We calculated the degree of spin polarisation near the Fermi level, maximum atomic spin moment and density of states near the Fermi level of 14 crystals of space group P3m1. The method was r2SCAN+rVV10. The program was VASP 6.6.1. The results are collected in the table below. Keep in mind how the structures were prepared. They were relaxed earlier with rev-vdW-DF2.

| crystal | degree of spin polarisation (%) | max. spin moment of an atom (μB) | DOS within 0.2 eV of the Fermi level (states/eV per atom) |
|---|---|---|---|
| PdReSe2S2 | 80.99 | 0.871 | 0.44 |
| ReSnS4 | 62.51 | 0.894 | 0.40 |
| VWSe2S2 | 54.59 | 1.004 | 0.11 |
| ZrVMoS6 | 50.87 | 1.278 | 0.31 |
| ZrTiVS6 | 81.99 | 1.281 | 0.19 |
| VSn2SeS5 | 86.37 | 1.382 | 0.20 |
| NbReTe4 | 12.61 | 1.404 | 0.61 |
| HfVPtSe6 | 70.64 | 1.605 | 0.31 |
| HfReTe4 | 14.94 | 1.787 | 0.54 |
| PtReSnS6 | 4.12 | 2.147 | 0.25 |
| VGe2SbSe5 | 91.35 | 2.164 | 0.32 |
| VGe2SbTe5 | 84.62 | 2.316 | 0.39 |
| MnSnN2 | 44.78 | 2.982 | 0.24 |
| CrSbCl | 58.64 | 3.670 | 0.48 |

The density of states near the Fermi level is highest for NbReTe4. Its value is 0.61 states/eV per atom. The density of states near the Fermi level is lowest for VWSe2S2. Its value is 0.11 states/eV per atom. We looked for a connection between the density of states near the Fermi level and the degree of spin polarisation near the Fermi level. In this table, none is clearly visible.